Here we compare 6 crystals of space group Cmmm in terms of their density and formation energy. The values were computed with PET-MAD-S 1.6, using UPET 0.3.1.

| crystal | density (g/cm³) | formation energy (eV/atom) |
|---|---|---|
| TaWMo | 15.5 | −0.06 |
| HfTiSi2 | 7.3 | −0.46 |
| YIn3N4 | 7.8 | −0.47 |
| YGa3N4 | 6.9 | −0.56 |
| CsInI4 | 4.1 | −1.10 |
| YAl3N4 | 4.7 | −1.37 |

In this set, no crystal exceeds TaWMo in density (15.5 g/cm³), and none falls below CsInI4 (4.1 g/cm³). The formation energy and the density broadly go together: where the formation energy is higher, the density is usually higher as well. One exception is HfTiSi2: its formation energy of −0.46 eV/atom is higher than that of YIn3N4 (−0.47 eV/atom), but its density, 7.3 g/cm³, is lower than the 7.8 g/cm³ of YIn3N4. A clear group trend appears in YAl3N4 4.7 g/cm³, YGa3N4 6.9 g/cm³, YIn3N4 7.8 g/cm³, where the density increases step by step as one element moves down its group.